Table of band gaps for crystals that contain sodium

This table holds calculated band gaps for 10 crystals that contain sodium. I ran the calculations in GPAW 26.7.0 with local orbitals at the PBE level. All calculations start from structures that I relaxed earlier with PBEsol. The column with the mean atomic mass is taken from the formula, not from the calculations.

| crystal | mean atomic mass (u) | band gap (eV) |
|---|---|---|
| NaLiNb2O6 (R3) | 31.17 | 3.0 |
| NaBiSe2 (R3m) | 97.48 | 1.3 |
| NaMgSb (P4/nmm) | 56.35 | 1.1 |
| Na2Mg2SbAs (Pmma) | 48.55 | 1.0 |
| NaSbSe2 (R-3m) | 75.67 | 0.7 |
| Na2Ag2TeSe (P4mm) | 78.05 | 0.2 |
| Na2AgAuTeSe (Pmm2) | 92.90 | 0.0 |
| Na4AgAu3Te2Se2 (Fmm2) | 100.32 | 0.0 |
| Na2Au2TeSe (P4mm) | 107.75 | 0.0 |
| Na4Ag3AuTe2Se2 (Fmm2) | 85.47 | 0.0 |

I split the table into the 7 crystals that contain selenium and the others. The mean band gap is 0.3 eV for the first group and 1.7 eV for the second. Where the band gap is larger, the mean atomic mass tends to be lower. The tendency does not hold for NaBiSe2 and NaSbSe2. The band gap of NaBiSe2 is larger (1.3 eV against 0.7 eV), but its mean atomic mass (97.48 u) is higher than that of NaSbSe2 (75.67 u).